Density of states near the Fermi level, surface energy and work function for films with (101) faces

For 19 films with (101) faces, the table shows density of states near the Fermi level, surface energy and work function. These are results of PBE calculations run in GPAW.

```
crystal,crystal structure,film,DOS within 0.2 eV of the Fermi level (states/eV per atom),surface energy (J/m²),work function (eV)
CuO(101),P4_2/mmc,10.2 Å,0.621,0.602,5.4
MoGe2(101),I4/mmm,6.2 Å,0.778,1.608,4.7
MnGa(101),P4/mmm,13.1 Å,0.584,1.282,4.5
TlCu2Te2(101),I4/mmm,11.7 Å,0.437,0.188,4.9
TiAl(101),P4/mmm,13.9 Å,1.120,1.694,4.3
TiH2(101),I4/mmm,10.2 Å,0.567,1.276,4.1
WGe2(101),I4/mmm,9.3 Å,0.419,1.427,4.7
NiRu(101),P4/mmm,6.4 Å,1.560,2.010,5.0
Co2B(101),I4/mcm,6.5 Å,1.206,2.686,4.7
PtSi4(101),P4/nbm,7.3 Å,0.314,0.746,4.6
HfNbO4(101),P4/mmm,11.6 Å,0.773,0.849,3.8
BaMn2P2(101),I4/mmm,3.6 Å,0.894,1.114,3.8
CrSb2(101),I4/mcm,4.3 Å,0.633,0.402,4.0
CaCo2As2(101),I4/mmm,3.7 Å,0.753,0.941,4.5
Ta2Co(101),I4/mcm,5.8 Å,1.288,2.820,4.2
CaCo2Ge2(101),I4/mmm,3.7 Å,1.024,1.385,4.7
LaMn2Ge2(101),I4/mmm,11.4 Å,0.757,1.361,4.4
MgIn(101),P4/mmm,13.1 Å,0.470,0.453,3.7
CoPt(101),P4/mmm,10.9 Å,1.175,1.702,5.2
```

A higher density of states near the Fermi level tends to go with a higher surface energy, though not in every case. One exception: HfNbO4(101) has a higher density of states near the Fermi level than WGe2(101), 0.773 states/eV per atom against 0.419 states/eV per atom, but a lower surface energy, 0.849 J/m² against 1.427 J/m². The 5 crystals that contain cobalt have a mean density of states near the Fermi level of 1.089 states/eV per atom. The others average 0.709 states/eV per atom.